Crystals of three elements compared by maximum zone-centre phonon frequency without LO shift, band gap and volume per atom

The table lists maximum zone-centre phonon frequency without LO shift, band gap and volume per atom for 11 crystals of three elements, calculated with HSE06 in the unnamed plane-wave code. The mean atomic mass needs no calculation, since the formula already fixes it.

```
crystal         structure  max. phonon at Γ, no LO shift (cm⁻¹)  mean atomic mass (u)  band gap (eV)  volume per atom (Å³)
Ti4C3N              Pm-3m                                632.11                  30.2           0.00                  9.78
CaTiO3             I4/mcm                                862.80                  27.2           3.83                 11.11
InNi3N              Pm-3m                                560.46                  61.0           0.00                 11.23
ScWO4                Cmmm                                866.57                  48.8           0.00                 11.50
SrTiO3             I4/mcm                                855.65                  36.7           3.39                 11.81
LuWO4                Cmmm                                831.52                  70.5           0.00                 12.55
BaTiO3                R3m                                562.65                  46.6           4.11                 12.94
BaNbO3   cubic perovskite                                529.47                  55.6           0.00                 13.59
Sc3InN              Pm-3m                                478.30                  52.7           0.00                 17.61
Er3InN              Pm-3m                                406.48                 126.1           0.00                 21.48
Y3InN               Pm-3m                                407.19                  79.1           0.00                 22.14
```

Crystals with a higher maximum zone-centre phonon frequency without LO shift mostly have a smaller volume per atom. The tendency does not hold for ScWO4 and Ti4C3N. The maximum zone-centre phonon frequency without LO shift of ScWO4 is higher, at 866.57 cm⁻¹ against 632.11 cm⁻¹, but its volume per atom is larger: 11.50 Å³ against 9.78 Å³. No crystal here exceeds the maximum zone-centre phonon frequency without LO shift of ScWO4, which is 866.57 cm⁻¹, and none falls below that of Er3InN, which is 406.48 cm⁻¹.